## Results for crystals that contain sulfur: density, formation energy and mean nearest-neighbour distance

The table below lists the density, formation energy and mean nearest-neighbour distance of 12 crystals that contain sulfur. All values were calculated with r2SCAN in the unnamed plane-wave code.

\begin{tabular}{lrrr}
\hline
crystal & density (g/cm³) & formation energy (eV/atom) & mean nearest-neighbour distance (Å) \\
\hline
SrSnS3 (Pnma) & 4.4 & -1.3210 & 2.6363 \\
ZrS2 (Pa-3) & 4.1 & -1.5618 & 2.5920 \\
KBiS2 (Imma) & 4.9 & -0.8041 & 2.8930 \\
Ge4Se3S (Pmmm) & 5.4 & -0.1345 & 2.7637 \\
TaInSe2S2 (P2\_1/c) & 6.6 & -0.6385 & 2.5006 \\
Na3TaSe3S (R3m) & 2.4 & -1.1784 & 2.5268 \\
ZnHgSeS (Pmm2) & 6.5 & -0.5568 & 2.4390 \\
Zn2SeS (P3m1) & 4.7 & -0.9086 & 2.3723 \\
Cd3TeS2 (P3m1) & 5.1 & -0.6935 & 2.5886 \\
Tl2SeS (Ima2) & 7.7 & -0.3558 & 2.8197 \\
Cd3Hg3TeSe2S3 (P31m) & 6.4 & -0.4863 & 2.6059 \\
Sn2SN2 (P6\_3/mmc) & 6.6 & 0.1466 & 2.2659 \\
\hline
\end{tabular}

At 0.1466 eV/atom, the formation energy of Sn2SN2 is the highest in the table. At the other end stands ZrS2, with −1.5618 eV/atom. Where the formation energy is higher, the density is usually higher too. The tendency does not hold for Ge4Se3S and TaInSe2S2. Although the formation energy is higher for Ge4Se3S, at −0.1345 eV/atom compared with −0.6385 eV/atom, its density of 5.4 g/cm³ is lower than the 6.6 g/cm³ of TaInSe2S2.